## Mean nearest-neighbour distance, lattice parameter c and lattice parameter b of crystals of space group Amm2

For 7 crystals of space group Amm2, the table gives mean nearest-neighbour distance, lattice parameter c and lattice parameter b. The values come from PBEsol+D3 calculations that I run in GPAW.

| crystal | mean nearest-neighbour distance (Å) | c (Å) | b (Å) |
|---|---|---|---|
| AlB3N4 | 1.60 | 7.71 | 5.4032 |
| AlB3P4 | 2.02 | 9.65 | 6.7730 |
| AlB3As4 | 2.12 | 10.11 | 7.1057 |
| AlB3Sb4 | 2.31 | 10.98 | 7.7461 |
| SiGe6Pb | 2.48 | 11.62 | 8.1898 |
| Ga4Sb3As | 2.55 | 11.95 | 8.4554 |
| Al4Sb3As | 2.56 | 12.01 | 8.4993 |

The mean nearest-neighbour distance ranges from 1.60 Å for AlB3N4 up to 2.56 Å for Al4Sb3As. Here the mean nearest-neighbour distance follows the lattice parameter b without exception: both put the crystals in the same order.